### Films with (0001) faces, ionisation energy, band gap and electron affinity

For each of 9 films with (0001) faces, the ionisation energy, band gap and electron affinity were calculated with PBEsol, using GPAW, and are entered in the table. These calculations use geometries relaxed earlier with PBE.

```
crystal         crystal structure                     film  ionisation energy (eV)  band gap (eV)  electron affinity (eV)
Al2O3(0001)                  R-3c                    6.6 Å                     7.0          4.925                    2.07
MgGeO3(0001)                  R-3                   18.6 Å                     5.8          3.590                    2.25
AlGaO3(0001)                  R-3                    4.5 Å                     5.9          2.686                    3.20
SrCdPbP2(0001)                  –  15 Å, Pb at the surface                     3.5          0.328                    3.22
Si(0001)                 P6_3/mmc          6.4 Å, H-capped                     4.6          1.242                    3.40
SrCd2P2(0001)                   –  15 Å, Cd at the surface                     4.3          0.619                    3.66
SiSn(0001)                  P-6m2          7.0 Å, H-capped                     4.5          0.368                    4.17
SiO2(0001)                 P3_221                    5.5 Å                     8.3          3.449                    4.86
In2Se3(0001)                 R-3c                   12.6 Å                     6.2          0.245                    5.93
```

Range of electron affinity: from 2.07 eV for Al2O3(0001) up to 5.93 eV for In2Se3(0001). Where the electron affinity is larger, the band gap tends to be smaller. Against the trend, SiO2(0001) has a band gap of 3.449 eV, larger than the 0.328 eV of SrCdPbP2(0001), even though its electron affinity of 4.86 eV is larger than the 3.22 eV of SrCdPbP2(0001). For AlGaO3(0001) and SrCdPbP2(0001) the electron affinity is almost equal (3.20 eV, 3.22 eV), while the band gap is 2.686 eV for the first and 0.328 eV for the second.